Computed maximum atomic spin moment and formation energy of crystals of space group P6_3 that contain oxygen

This table gives calculated values of the maximum atomic spin moment and formation energy for 9 crystals of space group P6_3 that contain oxygen. All values come from PBE+U calculations run in VASP.

\begin{tabular}{lrr}
\hline
crystal & max. spin moment of an atom (μB) & formation energy (eV/atom) \\
\hline
MnFe3SiO7 & 3.74 & -2.05 \\
MnFe3SnO7 & 3.73 & -1.65 \\
Ni4SiO7 & 1.78 & -1.62 \\
MnFe3GeO7 & 3.73 & -1.76 \\
MnCo3SiO7 & 2.95 & -1.91 \\
Mn4SiO7 & 4.60 & -2.32 \\
Mn3NiGeO7 & 4.29 & -1.84 \\
Ni4GeO7 & 1.77 & -1.33 \\
Mn3CoGeO7 & 4.48 & -1.88 \\
\hline
\end{tabular}

With -1.33 eV/atom, the formation energy of Ni4GeO7 is the highest in this table. The formation energy of Mn4SiO7, -2.32 eV/atom, is the lowest. As a tendency, a crystal with a higher formation energy has a smaller maximum atomic spin moment. Mn3NiGeO7 and MnCo3SiO7 go against this tendency. The formation energy is -1.84 eV/atom for Mn3NiGeO7 and -1.91 eV/atom for MnCo3SiO7, so it is higher for Mn3NiGeO7, but the maximum atomic spin moment of Mn3NiGeO7 is larger: 4.29 μB compared with 2.95 μB. The tendency is broken once more by Mn3CoGeO7 and MnFe3SiO7. Although the formation energy of Mn3CoGeO7 is higher (-1.88 eV/atom against -2.05 eV/atom), the maximum atomic spin moment of Mn3CoGeO7 is larger, with 4.48 μB against 3.74 μB. Look at the series MnFe3SiO7 -2.05 eV/atom, MnFe3GeO7 -1.76 eV/atom, MnFe3SnO7 -1.65 eV/atom. One element goes down its group from left to right, and the formation energy increases every time. The 3 crystals that contain nickel have a mean formation energy of -1.60 eV/atom, the others one of -1.93 eV/atom.